Listed here are 9 crystals that contain platinum together with their Fermi velocity and density of states near the Fermi level. The values come from LAK calculations run in VASP. Structural relaxation was done beforehand, with PBEsol. The mean atomic mass is not a result of the calculations. It follows directly from the formula.

| crystal | structure | mean Fermi velocity (×10⁵ m/s) | mean atomic mass (u) | DOS within 0.2 eV of the Fermi level (states/eV per atom) |
|---|---|---|---|---|
| CuAgPt | P3m1 | 9.3 | 122 | 0.326 |
| Cu2Pt | P-3m1 | 8.9 | 107 | 0.327 |
| Al2PtRh | P4/mmm | 6.4 | 88 | 0.381 |
| CoNi2Pt | P2/m | 4.3 | 93 | 0.539 |
| FePd2Pt | Pmmm | 4.3 | 116 | 0.656 |
| FeNiPdPt | R3m | 3.9 | 104 | 0.831 |
| Ni2Pt | I4/mmm | 3.9 | 104 | 0.965 |
| PtIr | CsCl type | 4.0 | 194 | 1.367 |
| NiPt | CsCl type | 3.7 | 127 | 1.415 |

As a rule, the Fermi velocity is lower where the density of states near the Fermi level is higher, though the trend is not strict. Compare PtIr with FeNiPdPt: the density of states near the Fermi level is 1.367 states/eV per atom for PtIr and 0.831 states/eV per atom for FeNiPdPt, so PtIr has the higher density of states near the Fermi level. Its Fermi velocity, however, is higher, 4.0 ×10⁵ m/s against 3.9 ×10⁵ m/s. The highest density of states near the Fermi level in the table belongs to NiPt, at 1.415 states/eV per atom, and the lowest to CuAgPt, at 0.326 states/eV per atom.